Crystals that contain lead: band gaps

Listed here are 7 crystals that contain lead with their band gaps, calculated with HSE06 in PySCF 2.15.1. The structures used here had been relaxed with PBEsol. The column for mean atomic mass is derived from the formula alone.

| crystal | structure | band gap (eV) | mean atomic mass (u) |
|---|---|---|---|
| Pb2TeSe | P-4m2 | 0.487 | 155.24 |
| Cd3PbTe4 | Amm2 | 0.609 | 131.85 |
| Cd3PbSe4 | Amm2 | 0.682 | 107.54 |
| Cd3PbS4 | Amm2 | 1.216 | 84.08 |
| SiPbS4 | I-4 | 1.664 | 60.59 |
| SnPbO3 | Amm2 | 2.187 | 74.78 |
| BaPbS2 | R-3m | 2.450 | 102.16 |

Crystals with a larger band gap mostly have a lower mean atomic mass. For BaPbS2 and SiPbS4 the order is not as expected. BaPbS2 has a larger band gap (2.450 eV against 1.664 eV) and a higher mean atomic mass (102.16 u against 60.59 u). The band gap ranges from 0.487 eV for Pb2TeSe to 2.450 eV for BaPbS2. The band gap decreases steadily down the group (Cd3PbS4 1.216 eV, Cd3PbSe4 0.682 eV, Cd3PbTe4 0.609 eV). The mean band gap is 0.836 eV over the 3 crystals that contain cadmium and 1.697 eV over the remaining ones.